Calculated effective electron mass, longitudinal speed of sound and volume per atom for crystals that contain oxygen

Below you'll find the effective electron mass, longitudinal speed of sound and volume per atom of 16 crystals that contain oxygen. Everything was calculated in VASP at the HSE06 level.

| crystal | structure | electron mass (mₑ) | longitudinal speed of sound (km/s) | volume per atom (Å³) |
|---|---|---|---|---|
| Be4SO3 | P-43m | 0.4 | 10.9 | 8.52 |
| CaSiO3 | cubic perovskite | 0.4 | 10.6 | 9.10 |
| SrTiO3 | cubic perovskite | 0.6 | 8.4 | 11.84 |
| SiGeSn2O8 | I-4m2 | 0.3 | 7.5 | 10.95 |
| KTaO3 | cubic perovskite | 0.4 | 7.5 | 12.69 |
| Hf2SiGeO8 | I-4m2 | 0.6 | 7.2 | 11.07 |
| LaAlO3 | R-3c | 0.6 | 7.2 | 10.83 |
| SrSnO3 | cubic perovskite | 0.2 | 6.9 | 13.37 |
| CuScO2 | R-3m | 0.7 | 6.8 | 12.87 |
| Ba2TiPbO6 | Fm-3m | 0.4 | 6.1 | 13.96 |
| ZnO | wurtzite | 0.2 | 6.1 | 12.04 |
| NbAlPb2O6 | Fm-3m | 0.6 | 6.1 | 11.99 |
| GaBiTeO6 | P312 | 0.5 | 5.8 | 12.82 |
| SiO2 | I-42d | 0.6 | 5.7 | 15.50 |
| Nb2O5 | C2/m | 0.6 | 5.3 | 13.85 |
| Ta2O5 | C2/m | 0.7 | 4.3 | 18.05 |

- The highest longitudinal speed of sound in the table belongs to Be4SO3, at 10.9 km/s, and the lowest to Ta2O5, at 4.3 km/s.
- Crystals with a larger volume per atom mostly have a lower longitudinal speed of sound.
- SrTiO3 and LaAlO3 don't follow the trend. The volume per atom of SrTiO3 is 11.84 Å³, that of LaAlO3 10.83 Å³, yet SrTiO3 has the higher longitudinal speed of sound: 8.4 km/s against 7.2 km/s.
- There's a further exception with ZnO and SrSnO3. The volume per atom of SrSnO3 (13.37 Å³) is larger than that of ZnO (12.04 Å³), and yet the longitudinal speed of sound of SrSnO3, 6.9 km/s, is higher than that of ZnO, 6.1 km/s.